The table below gives shear modulus, minimum optical phonon frequency, bulk modulus and Debye temperature for 11 crystals of space group Imm2. All values were obtained from PET-OMAD-S+D3(BJ) calculations carried out in UPET 0.3.1.

```
crystal     shear modulus (GPa)  min. optical phonon at Γ (cm⁻¹)  bulk modulus (GPa)  elastic Debye temperature (K)
ZnHg2Te3                  13.39                             16.8                48.3                         142.08
Mg5Te2Se2S                11.07                             31.6                45.6                         199.86
Al2In5As6N                29.24                             33.5                70.1                         268.57
GaIn2Sb3                  21.52                             36.8                47.0                         201.94
In3SbAsP                  21.89                             37.4                56.6                         216.64
Ga2In3AsP4                32.75                             46.2                71.8                         301.59
Zn5TeSeS3                 29.91                             47.2                72.6                         295.65
In3AsP2                   29.05                             55.0                65.6                         266.74
Ga3SbAsP                  35.27                             56.7                67.8                         301.74
GaB2Sb2As                 57.64                             86.6                93.3                         383.50
Al3AsP2                   39.55                             97.0                81.7                         445.76
```

A higher minimum optical phonon frequency is mostly accompanied by a higher Debye temperature in this set, though not in every case. In3SbAsP runs against this trend. Its minimum optical phonon frequency is higher than that of Al2In5As6N (37.4 cm⁻¹ against 33.5 cm⁻¹), yet its Debye temperature is lower (216.64 K against 268.57 K). Among these crystals, Al3AsP2 has the highest minimum optical phonon frequency, 97.0 cm⁻¹, and ZnHg2Te3 the lowest, 16.8 cm⁻¹. Taking only the 7 crystals that contain arsenic, the mean minimum optical phonon frequency comes to 58.9 cm⁻¹. Over all other entries it is 33.1 cm⁻¹.

Calculations of this kind do not show whether all of these crystals can be made, and some of them exist only on paper.